**Computed values of mean nearest-neighbour distance and formation energy for crystals that contain niobium**

For 11 crystals that contain niobium, the mean nearest-neighbour distance and formation energy were calculated with PET-MAD-S 1.6 in UPET, and the results are collected in the following table. It should be borne in mind that the mean atomic mass is determined by the chemical formula alone and was not calculated.

| crystal | mean nearest-neighbour distance (Å) | mean atomic mass (u) | formation energy (eV/atom) |
|---|---|---|---|
| TaNbCN (R-3m) | 2.198 | 75.0 | -0.978 |
| Hf2NbMoN4 (P-6m2) | 2.205 | 75.2 | -1.359 |
| TaNb4C4N (Amm2) | 2.243 | 61.5 | -0.579 |
| HfNbCN (P4/mmm) | 2.247 | 74.4 | -1.279 |
| Ta2Nb2P3N (C2) | 2.433 | 81.8 | -0.912 |
| Ti2TaNbSi8 (Cm) | 2.495 | 49.5 | -0.479 |
| Nb8AsP7 (C2) | 2.538 | 64.7 | -1.066 |
| TaNbAsP (Cm) | 2.550 | 94.9 | -0.893 |
| TiNbMo2Si4 (Pmm2) | 2.602 | 55.6 | -0.295 |
| TaNbW6Si6Ge2 (Fmm2) | 2.605 | 105.7 | 0.102 |
| NbAl (I4_1/amd) | 2.762 | 59.9 | -0.327 |

The values of the mean nearest-neighbour distance extend from 2.198 Å, obtained for TaNbCN, up to 2.762 Å, obtained for NbAl. As a rule, though not without exceptions, the crystals with the higher formation energies are also those with the larger mean nearest-neighbour distances. Comparison of TaNb4C4N with Nb8AsP7 shows a departure from this pattern. The formation energy of TaNb4C4N is higher (-0.579 eV/atom compared with -1.066 eV/atom), whereas its mean nearest-neighbour distance is smaller (2.243 Å compared with 2.538 Å).